Table of band gaps, crystals that contain oxygen

For 10 crystals that contain oxygen, band gaps were computed. The method was PBE0, and the program was VASP. The table shows the results. Before these calculations, the structures had been relaxed with PBEsol. The mean atomic mass is not a calculated result. It follows from the formula.

| crystal | mean atomic mass (u) | band gap (eV) |
|---|---|---|
| SiO2 (P6_222) | 20 | 8.095 |
| V2O5 (Pbam) | 26 | 3.132 |
| NiO (P4_2/mmc) | 37 | 3.065 |
| Sc3TaO7 (C222_1) | 39 | 5.744 |
| Zr2HfTiO8 (P-1) | 45 | 4.888 |
| WMoO6 (Fm-3m) | 47 | 1.798 |
| HfGeO4 (F-43m) | 53 | 6.875 |
| NaSn2BiO6 (Cmm2) | 57 | 3.719 |
| PrClO (P4/nmm) | 64 | 5.131 |
| K5AuI2O2 (Pbam) | 68 | 4.207 |

The band gap is largest for SiO2 (8.095 eV) and smallest for WMoO6 (1.798 eV). Here the band gap says little about the mean atomic mass. No clear trend is seen.